# Computed values for films with (001) faces that contain tin: density of states near the Fermi level and mean nearest-neighbour distance

Each row of the table is one of 14 films with (001) faces that contain tin. The density of states near the Fermi level and mean nearest-neighbour distance are given for each. The calculations used PBEsol and were run in Quantum ESPRESSO 7.5.

```
crystal          crystal structure                     film  DOS within 0.2 eV of the Fermi level (states/eV per atom)  mean nearest-neighbour distance (Å)
ZnSnSb2(001)                 P-4m2                   18.8 Å                                                      0.288                               2.8700
Cu2AuSn(001)                  Cmcm                    8.8 Å                                                      0.315                               2.6754
Cu2Ag2SnSb(001)                  –  13 Å, Sb at the surface                                                      0.371                               2.6886
MnAl2ReSn2(001)              P-4m2                   12.2 Å                                                      0.410                               2.6415
InCu2Ag2Sn(001)                  –  13 Å, In at the surface                                                      0.439                               2.6868
AuSn4(001)                    Ccce                    9.8 Å                                                      0.450                               2.7762
CuAgSn(001)                      –  13 Å, Sn at the surface                                                      0.454                               2.6919
PdSn(001)                     Pnma                   12.6 Å                                                      0.465                               2.6569
PtSn4(001)                    Ccce                   12.8 Å                                                      0.476                               2.6963
SrSnP(001)                  P4/nmm                    8.9 Å                                                      0.482                               2.6212
RhSn(001)                    P2_13                    7.7 Å                                                      0.607                               2.6321
CuAuSn2(001)                  Pnnm                    6.4 Å                                                      0.660                               2.6583
HfSn(001)                    P2_13                    8.4 Å                                                      0.754                               2.9012
Ti3Sn(001)                    Cmcm                    9.4 Å                                                      1.375                               2.7529
```

In this set, HfSn(001) has the largest mean nearest-neighbour distance: 2.9012 Å. SrSnP(001) lies at the other end, with 2.6212 Å. Now compare mean nearest-neighbour distance and density of states near the Fermi level. In this table there is no clear relation between them.